# Crystals that contain zinc: band gap on the k-point mesh and volume per atom

This table collects calculated band gap on the k-point mesh and volume per atom for 12 crystals that contain zinc. The calculations were carried out in VASP with PBE+U. Gaps under 0.1 eV are given as zero.

| crystal | structure | gap on the k-point mesh (eV) | volume per atom (Å³) |
|---|---|---|---|
| NaVZnO4 | Cmcm | 3.20 | 12.64 |
| K4ZnFe3F12 | Amm2 | 2.77 | 14.57 |
| MnZn3Cr8O16 | C222 | 2.72 | 10.98 |
| V2ZnCoO7 | C2 | 2.11 | 14.00 |
| VZnCrO4 | Imma | 1.82 | 11.06 |
| TiZnCoO4 | P4_122 | 1.76 | 11.07 |
| Mg2Zn2FeO5 | C2/m | 1.55 | 10.05 |
| Mn3Zn2O8 | C2/m | 1.19 | 10.76 |
| MgZnCr2O6 | R3 | 0.52 | 10.28 |
| EuZnAl | Pnma | 0.00 | 23.54 |
| EuZn4Be4Al4 | C2/m | 0.00 | 15.46 |
| MgZn3Ni3O8 | R-3m | 0.00 | 9.99 |

Mg2Zn2FeO5 (volume per atom 10.05 Å³) and MgZn3Ni3O8 (volume per atom 9.99 Å³) are nearly identical in volume per atom but not in band gap on the k-point mesh, which is 1.55 eV and 0.00 eV respectively. No clear trend links the band gap on the k-point mesh to the volume per atom in this set of results. The mean band gap on the k-point mesh is 2.38 eV for the 3 crystals that contain vanadium and 1.17 eV for all the others.

Calculations of this kind do not show whether all of these crystals can actually be made, and some of them exist only on paper.